Listed below are the elastic constant C13 and density of 14 crystals of space group P6_3mc, as calculated with PBE+D3(BJ) in the unnamed code.

```
crystal	C13 (GPa)	density (g/cm³)
ReTeS	34.28	9.7
WPI	23.01	9.5
WTeS	14.91	9.3
ReSeS	36.59	9.2
HfTeS	14.02	7.4
MoPI	20.19	7.1
MoTeS	15.52	7.0
GaInTe2	10.18	5.6
GaTe	10.34	5.5
GaInSe2	10.58	5.3
TiTeS	16.19	5.1
GaSe	10.32	5.0
GaInS2	11.06	4.3
GaS	10.18	3.9
```

A broad positive relation between elastic constant C13 and density is seen: the crystals with a higher elastic constant C13 mostly show a higher density. Counter to the trend, GaInS2 shows a density of 4.3 g/cm³, which is lower than the 5.6 g/cm³ found for GaInTe2, even though GaInS2 has the higher elastic constant C13 (11.06 GPa against 10.18 GPa). Along the series GaS 3.9 g/cm³, GaSe 5.0 g/cm³, GaTe 5.5 g/cm³, in which one element is replaced by the next member of its group, the density rises at each step.